Surface energy and mean nearest-neighbour distance across films with (100) faces that contain antimony

Here we have 10 films with (100) faces that contain antimony, and the table gives their surface energy and mean nearest-neighbour distance as we calculate them with SevenNet-l3i5 in SevenNet 0.13.0.

| crystal | crystal structure | film | surface energy (J/m²) | mean nearest-neighbour distance (Å) |
|---|---|---|---|---|
| NaMgSb(100) | P4/nmm | 11.5 Å | 0.40 | 2.96 |
| KAg2SbTe4(100) | I-42m | 7.3 Å | 0.08 | 2.84 |
| AlSb(100) | I-4m2 | 8.2 Å | 0.46 | 2.79 |
| Al2In3Sb3As2(100) | Imm2 | 6.7 Å | 0.41 | 2.66 |
| TiFeSb4(100) | I422 | 6.6 Å | 0.14 | 2.62 |
| Al2Ga3Sb4P(100) | Imm2 | 8.5 Å | 0.47 | 2.57 |
| Al3SbAs2(100) | I-4m2 | 6.3 Å | 0.57 | 2.51 |
| AlGa2SbAs2(100) | I-4m2 | 8.2 Å | 0.52 | 2.50 |
| CoSbS(100) | Pmn2_1 | 5.4 Å | 0.78 | 2.24 |
| CoSb2O6(100) | P4_2/mnm | 4.7 Å | 1.01 | 1.96 |

Of all these crystals, CoSb2O6(100) shows the smallest mean nearest-neighbour distance at 1.96 Å, while NaMgSb(100) reaches 2.96 Å, the largest mean nearest-neighbour distance here. Surface energy and mean nearest-neighbour distance tend to pull in opposite directions here: a higher surface energy usually comes with a smaller mean nearest-neighbour distance. Compare AlSb(100) with TiFeSb4(100). With 0.46 J/m² against 0.14 J/m², AlSb(100) has the higher surface energy, yet its mean nearest-neighbour distance of 2.79 Å comes out larger than the 2.62 Å we find for TiFeSb4(100).